**Mean nearest-neighbour distance, Fermi velocity and density of states near the Fermi level for a set of crystals that contain titanium**

The table below lists the mean nearest-neighbour distance, Fermi velocity and density of states near the Fermi level of 10 crystals that contain titanium, as calculated with PBE in SIESTA.

| crystal | structure | mean nearest-neighbour distance (Å) | mean Fermi velocity (×10⁵ m/s) | DOS within 0.2 eV of the Fermi level (states/eV per atom) |
|---|---|---|---|---|
| TiNbN | P3m1 | 2.1291 | 2.9 | 0.307 |
| LiTi2 | I4/mmm | 2.7771 | 2.9 | 0.826 |
| Ti2ZnPt | P4mm | 2.7062 | 3.2 | 0.623 |
| TiAlRu2 | Heusler | 2.6408 | 3.3 | 0.907 |
| TiTa | P4/mmm | 2.7960 | 3.4 | 1.589 |
| Ti2CN | P-3m1 | 2.1514 | 3.6 | 0.441 |
| TiGaRu2 | P4/mmm | 2.6479 | 3.8 | 0.635 |
| TiRu2Mo | P4/mmm | 2.6515 | 4.2 | 0.781 |
| TiMoN2 | P4/mmm | 2.1476 | 5.2 | 0.609 |
| TiMoN2 | R-3m | 2.1265 | 5.3 | 0.558 |

If the crystals are compared pairwise, the one with the higher density of states near the Fermi level mostly also has the larger mean nearest-neighbour distance. If TiAlRu2 is compared with Ti2ZnPt, the tendency is seen to be reversed. The density of states near the Fermi level of TiAlRu2 (0.907 states/eV per atom) is higher than that of Ti2ZnPt (0.623 states/eV per atom), whereas its mean nearest-neighbour distance (2.6408 Å) is smaller than that of Ti2ZnPt (2.7062 Å). At one end of the range lies TiTa, whose mean nearest-neighbour distance of 2.7960 Å is the largest in the table. At the other end lies TiMoN2 (R-3m), with 2.1265 Å.